Below you will find 12 crystals that contain calcium. Their mean nearest-neighbour distance and density were calculated with PET-OMat-S, and UPET 0.3.1 was the program used. Unlike the other columns, the mean atomic mass comes from the formula alone, not from the calculations.

| crystal | structure | mean nearest-neighbour distance (Å) | density (g/cm³) | mean atomic mass (u) |
|---|---|---|---|---|
| Ca2Sn3Pb3 | P-4m2 | 3.43 | 7.616 | 132 |
| CaMgSn2 | P4/mmm | 3.29 | 4.841 | 75 |
| Ca3GeAs | Pm-3m | 2.98 | 2.662 | 54 |
| Na2Ca2SbAs | P4mm | 2.98 | 2.716 | 54 |
| CaBr2 | Pnnm | 2.92 | 3.212 | 67 |
| CaMgAgN | F-43m | 2.85 | 4.355 | 47 |
| CaZrPt6 | P4/mmm | 2.84 | 16.006 | 163 |
| Ca6SbAsN2 | Fm-3m | 2.61 | 3.445 | 47 |
| CaBe2P2 | P-3m1 | 2.36 | 2.482 | 24 |
| CaMgHN | C2 | 2.20 | 2.466 | 20 |
| CaNbCrPbO6 | F-43m | 2.16 | 6.383 | 49 |
| BaCa2Ti3O9 | Cmmm | 2.11 | 4.581 | 34 |

One trend stands out: when the mean atomic mass is higher, the mean nearest-neighbour distance is in most cases larger too. Exceptions do occur, such as CaZrPt6 compared with Ca3GeAs. With 163 u against 54 u, CaZrPt6 has the higher mean atomic mass, but its mean nearest-neighbour distance (2.84 Å) is smaller than that of Ca3GeAs (2.98 Å). Another counterexample comes from CaNbCrPbO6 and CaBe2P2. If you look at the mean atomic mass, CaNbCrPbO6 has the higher value (49 u against 24 u). Now look at the mean nearest-neighbour distance. Here CaNbCrPbO6 has 2.16 Å and CaBe2P2 has 2.36 Å, so the mean nearest-neighbour distance of CaNbCrPbO6 is smaller than that of CaBe2P2. Among these crystals, Ca2Sn3Pb3 has the largest mean nearest-neighbour distance (3.43 Å). The smallest value, 2.11 Å, is found for BaCa2Ti3O9.

Remember that some of these crystals exist only on paper, and calculations of this kind do not show whether all of them can be made.